A table of maximum atomic spin moment and maximum gap near the Fermi level for point defects in crystals that contain aluminium

Here we look at 10 point defects in crystals that contain aluminium. For each of them the table gives the maximum atomic spin moment and maximum gap near the Fermi level, calculated with HSEsol in VASP. The crystal structures were relaxed beforehand with PBEsol, a different method from the one used for these values.

```
crystal	crystal structure	defect	max. spin moment of an atom (μB)	max. gap near the Fermi level (eV)
GaAlSb2	R3m	Sb vacancy (next to 3 Al and 1 Ga), cell of 27 atoms	0.15	0.56
InAlSb2	R3m	Sb vacancy (next to 1 Al and 3 In), cell of 27 atoms	0.07	0.63
Al2SbAs	P-4m2	5% Hg	0.11	0.80
Sc2AlGaN4	P3m1	N vacancy (next to 4 Sc), cell of 31 atoms	0.12	1.08
ScAl2N3	P3m1	Sc vacancy, cell of 23 atoms	0.55	1.25
AlInP2	P3m1	Si-doped, cell of 36 atoms	0.12	1.36
Al2AsP	P3m1	Al vacancy (next to 1 As and 3 P), cell of 35 atoms	0.25	1.70
LiAlS2	P3m1	S-on-Li antisite, cell of 36 atoms	0.03	1.74
AlGaIn2O6	P-6m2	Cd-doped, cell of 30 atoms	0.11	2.85
GaAl3N4	P-43m	C-doped, cell of 32 atoms	0.29	3.22
```

For these crystals the maximum gap near the Fermi level does not follow the maximum atomic spin moment in any clear way.